### Lattice parameter c and volume per atom in crystals of the NiAs type that contain sulfur, calculated values

Listed below are 10 crystals of the NiAs type that contain sulfur with their lattice parameter c and volume per atom, all calculated in UPET 0.3.1 with PET-MAD-S 1.6.

| crystal | c (Å) | volume per atom (Å³) |
|---|---|---|
| PdS | 5.79 | 16.4 |
| SnS | 7.11 | 25.1 |
| GeS | 6.59 | 20.1 |
| NbS | 6.68 | 15.7 |
| LuS | 6.81 | 19.9 |
| NiS | 5.29 | 13.2 |
| CdS | 6.48 | 20.5 |
| TiS | 6.40 | 14.9 |
| GaS | 6.43 | 17.8 |
| ZnS | 5.92 | 16.4 |

Crystals with a larger volume per atom tend to have a larger lattice parameter c, though not in every case. GaS has a larger volume per atom than NbS (17.8 Å³ against 15.7 Å³). Its lattice parameter c, at 6.43 Å, is nevertheless smaller than the 6.68 Å of NbS. At 25.1 Å³, the volume per atom of SnS is the largest in the table. That of NiS, at 13.2 Å³, is the smallest.